The table below listed the lattice parameter c, mean nearest-neighbour distance and band gap of 8 crystals of space group I-42d that contain selenium, all calculated with WC in GPAW.

| crystal | c (Å) | mean nearest-neighbour distance (Å) | band gap (eV) |
|---|---|---|---|
| SiSe2 | 9.09 | 2.29 | 2.2 |
| LiInSe2 | 11.66 | 2.55 | 1.6 |
| GaAuSe2 | 11.33 | 2.48 | 0.0 |
| LiAlSe2 | 10.68 | 2.44 | 2.9 |
| GeSe2 | 9.69 | 2.38 | 1.2 |
| GaAgSe2 | 11.14 | 2.48 | 0.2 |
| LiGaSe2 | 10.79 | 2.45 | 2.1 |
| AlAgSe2 | 11.03 | 2.46 | 1.0 |

Of all entries, LiInSe2 had the largest mean nearest-neighbour distance (2.55 Å) and SiSe2 the smallest mean nearest-neighbour distance (2.29 Å). The table showed a tendency for the mean nearest-neighbour distance to be larger in crystals whose lattice parameter c was larger. Along the series LiAlSe2 2.44 Å, LiGaSe2 2.45 Å, LiInSe2 2.55 Å, where one element moved down its group, the mean nearest-neighbour distance grew steadily.